### Films with (11-20) faces: minimum direct gap and electron affinity

I calculated the minimum direct gap and electron affinity of 16 films with (11-20) faces with PBEsol, using CP2K, and collected the results in the following table.

```
crystal,crystal structure,film,minimum direct gap (eV),electron affinity (eV)
Na5BrCl4(11-20),R-3m,4.0 Å,4.23,2.2
Li2BrCl(11-20),–,"8 Å, Cl at the surface",5.22,2.2
HfSiC2(11-20),P6_3mc,8.4 Å,0.48,3.1
SiGe(11-20),wurtzite,"7.8 Å, H-capped",2.14,3.1
Cd2Pb3Te2S3(11-20),R3m,4.2 Å,1.76,3.2
ZnTe(11-20),wurtzite,6.4 Å,2.22,3.5
GaAlN2(11-20),P3m1,7.9 Å,2.16,3.6
Sc2InCu3O6(11-20),–,"10 Å, In at the surface",0.92,3.7
AlAs(11-20),wurtzite,8.1 Å,1.63,3.8
In2SbAs(11-20),P3m1,8.9 Å,0.96,3.9
Li2TaSbO6(11-20),R-3,5.2 Å,2.64,4.0
GeSnTeSe(11-20),R3m,6.3 Å,0.60,4.2
GeSb2Se4(11-20),R-3m,7.6 Å,0.56,4.2
CdHg2Se3(11-20),P3m1,6.5 Å,0.93,4.5
InCuO2(11-20),R-3m,8.3 Å,0.17,4.5
GaInCu2O4(11-20),P-3m1,6.3 Å,0.39,4.5
```

For the 3 crystals that contain selenium, the mean electron affinity came to 4.3 eV, compared with 3.5 eV for all the others. I found that a larger minimum direct gap usually went together with a smaller electron affinity. This did not hold for Li2TaSbO6(11-20) and HfSiC2(11-20). The minimum direct gap of Li2TaSbO6(11-20) was larger, 2.64 eV against 0.48 eV, yet its electron affinity was larger, 4.0 eV against 3.1 eV.